# The distance to the site's neighbours and change in volume per atom of point defects in crystals that contain copper

In this example, VASP and PBE were used to calculate the distance to the site's neighbours and change in volume per atom for 20 point defects in crystals that contain copper, and the results are collected in the table below.

```
crystal	crystal structure	defect	mean distance to neighbours (Å)	change in volume (%)
Cu2O	Pn-3m	H-doped, cell of 24 atoms	1.64	-3.6
CaCu2O3	Pmmn	Al-doped, cell of 24 atoms	1.82	2.2
SrCu2O3	Pmmn	16.7% N	1.83	4.2
CuO	P4_2/mmc	12.5% Ag	2.17	4.1
CuS	P6_3/mmc	5.56% As	2.37	0.6
InCuSe2	I-42d	25% Ti	2.50	-2.2
Al2CoCu	P4/mmm	12.5% Ru	2.53	1.0
NiCu	WC type	Fe-doped, cell of 36 atoms	2.53	0.4
Ga2CuAgSe4	I-4	Zn-doped, cell of 32 atoms	2.53	0.4
Cu	fcc	Al-doped, cell of 27 atoms	2.58	0.9
Zn2NiCu	Pmmm	25% Co, −2.4% biaxial strain in the (010) plane	2.59	-1.1
NaCuSe	Cmme	12.5% Sb, +0.8% biaxial strain in the (110) plane	2.61	1.5
Al5CuMo2	P4/mmm	12.5% V	2.69	-0.3
RbCuTe	P4/nmm	Co-doped, +1% biaxial strain in the (001) plane, cell of 24 atoms	2.72	-0.1
AlNiCu	P3m1	11.1% Cd	2.73	2.8
TiAlCu	P3m1	25% Zn	2.77	1.7
Al5Cu3	Pm	8.33% Ag	2.79	1.4
Cu2Sb	P4/nmm	12.5% Sn	2.79	-0.2
TiAl4Cu	I-4m2	Pd-doped, cell of 24 atoms	2.80	0.5
BaCuRuAs2	I-4m2	Ca-doped, cell of 25 atoms	3.40	-2.2
```

Among these crystals, Ca-doped BaCuRuAs2 has the largest distance to the site's neighbours (3.40 Å). The smallest value, 1.64 Å, is found for H-doped Cu2O. A first guess might be that distance to the site's neighbours and change in volume per atom go together, but in this table they show no clear relation. Of the crystals listed, 4 contain oxygen. Their mean distance to the site's neighbours is 1.86 Å, while the others have a mean of 2.68 Å.